**Values of product of resistivity and mean free path and elastic constant C13 across crystals of space group P3m1 that contain palladium**

Calculations with PBEsol in the unnamed code give the product of resistivity and mean free path and elastic constant C13 of 8 crystals of space group P3m1 that contain palladium, collected in the table.

| crystal | resistivity × mean free path (×10⁻¹⁶ Ω m²) | C13 (GPa) |
|---|---|---|
| AuPd2Sn | 11.49 | 137.9 |
| InAu2Pd | 11.07 | 133.4 |
| InAuPdGe | 10.51 | 111.5 |
| InCuPd2 | 10.78 | 110.3 |
| AuPd2SnSb | 12.84 | 98.2 |
| InAgAuPd | 12.83 | 82.3 |
| CuAuPdSn2 | 13.11 | 79.2 |
| In3NiPd | 14.63 | 66.8 |

At the extremes of elastic constant C13 lie AuPd2Sn, with 137.9 GPa, and In3NiPd, with 66.8 GPa. Crystals with a higher elastic constant C13 tend to have a smaller product of resistivity and mean free path. The trend does not hold for AuPd2Sn and InAuPdGe. Although the elastic constant C13 of AuPd2Sn is higher (137.9 GPa versus 111.5 GPa), its product of resistivity and mean free path, 11.49 ×10⁻¹⁶ Ω m², is larger than that of InAuPdGe, 10.51 ×10⁻¹⁶ Ω m².